For 8 crystals that contain carbon, we calculate the formation energy and electron mean free path at 300 K with r2SCAN, running the calculations in the unnamed plane-wave code, and collect the results in the table below. The formula alone fixes the mean atomic mass, so this column is not a computed result.

```
crystal           mean atomic mass (u)  formation energy (eV/atom)  electron mean free path at 300 K (nm)
Ti6C5 (C2/m)                        32                       -1.04                                     12
Ti3C2N (I4/mmm)                     30                       -1.38                                      9
Ti2CN (Pmmn)                        30                       -1.54                                      8
Zr2HfCN2 (P3m1)                     67                       -1.69                                      6
NbW2CN2 (P3m1)                      83                       -0.53                                      5
NbWC2 (P-6m2)                       75                       -0.24                                      4
TaNbSi2C4 (P3m1)                    47                       -0.08                                      3
HfAlWC (P-6m2)                     100                       -0.41                                      2
```

The electron mean free path at 300 K ranges from 2 nm for HfAlWC up to 12 nm for Ti6C5. Where the electron mean free path at 300 K is longer, the mean atomic mass tends to be lower. With an electron mean free path at 300 K of 5 nm, NbW2CN2 outranks TaNbSi2C4 at 3 nm. Its mean atomic mass, however, comes out higher: 83 u for NbW2CN2 against 47 u for TaNbSi2C4. Split the table in two: 3 crystals contain titanium and average an electron mean free path at 300 K of 10 nm, and the remaining ones average 4 nm.